## Overview of lattice parameter a and density in crystals of space group P4mm that contain ruthenium

This table collects 7 crystals of space group P4mm that contain ruthenium. Their lattice parameter a and density were calculated with VASP at the r2SCAN level. The mean atomic mass column needs no calculation of its own, since the formula fixes it.

```
crystal     mean atomic mass (u)  a (Å)  density (g/cm³)
Al5Ni3CuRu                    48   2.95              6.4
Al4CoRh2Ru                    59   2.95              7.7
Al2NiCuRu2                    63   2.96              8.3
Ru4BiP                       107   3.87             11.2
TiTaNbRu9                    103   3.87             11.8
TaCo3Ru3Mo                    95   3.74             12.1
Ta2NbRu4W                    130   2.99             13.8
```

The mean lattice parameter a is 2.95 Å for the 3 crystals that contain aluminium and 3.62 Å for all the others. On the whole, mean atomic mass and lattice parameter a rise together here: a higher mean atomic mass usually comes with a larger lattice parameter a. One exception is Ta2NbRu4W. Its mean atomic mass is higher than that of TiTaNbRu9 (130 u against 103 u), yet its lattice parameter a is smaller (2.99 Å against 3.87 Å).